**Minimum direct gap and effective hole mass: calculated values for crystals of 5 elements**

The 11 crystals of 5 elements in this table are compared by minimum direct gap and effective hole mass. The calculations used LAK and were run in VASP. The crystal structures were relaxed beforehand with r2SCAN. The mean atomic mass is not a calculated result. It follows directly from the chemical formula.

```
crystal,structure,minimum direct gap (eV),hole mass (mₑ),mean atomic mass (u)
YScTaNbO8,P2,4.50,2.07,44.6
ZrSi2Ge4SnO16,Cm,3.17,1.52,33.9
PbP2H5CI3,Amm2,1.85,0.74,55.6
BaSrZrTiO6,Pmmm,3.02,1.42,46.0
LaLuTaNbO8,P2,4.30,2.01,59.6
AlGaIn2Sb2As2,Cm,0.59,0.12,90.0
GeP2H5CI3,Amm2,1.73,0.84,44.4
SnH5CI3N2,Amm2,1.03,0.13,45.4
SnP2H5CI3,Amm2,1.61,0.79,48.2
K2Na2H4SeS3,Cm,3.61,0.99,25.3
BaSrTiSnO6,Pmmm,3.46,1.22,48.8
```

The minimum direct gap is largest for YScTaNbO8 (4.50 eV) and smallest for AlGaIn2Sb2As2 (0.59 eV). In most of the table, where the effective hole mass is larger, the minimum direct gap is larger as well. The tendency does not hold for ZrSi2Ge4SnO16 and K2Na2H4SeS3. The effective hole mass of ZrSi2Ge4SnO16, 1.52 mₑ, is larger than that of K2Na2H4SeS3, 0.99 mₑ, but its minimum direct gap, 3.17 eV, is smaller than the 3.61 eV of K2Na2H4SeS3.